This table lists the surface energy and work function of 9 films with (10-10) faces. The values were calculated with LDA in GPAW.

| crystal | crystal structure | film | surface energy (J/m²) | work function (eV) |
|---|---|---|---|---|
| MgAg(10-10) | R-3m | 5.2 Å | 0.93 | 4.0 |
| NbSiC2(10-10) | P6_3mc | 13.7 Å | 1.74 | 4.0 |
| MnPdGe(10-10) | P-62m | 4.0 Å | 1.74 | 4.8 |
| MoP(10-10) | NiAs type | 11.0 Å | 1.81 | 5.0 |
| NiCu(10-10) | R-3m | 4.2 Å | 2.53 | 5.2 |
| Mg2CdO3(10-10) | P-3m1 | 10.6 Å | 2.65 | 4.1 |
| Zr2HfN3(10-10) | P-3m1 | 11.0 Å | 3.05 | 4.0 |
| ZrTiN2(10-10) | R-3m | 4.5 Å | 3.22 | 4.1 |
| WMo2(10-10) | CdI2 type | 11.5 Å | 3.47 | 4.4 |

The table spans values of the surface energy from 0.93 J/m² to 3.47 J/m². The top value is found for WMo2(10-10). The bottom value is found for MgAg(10-10). There is no obvious pattern linking the work function to the surface energy in these data.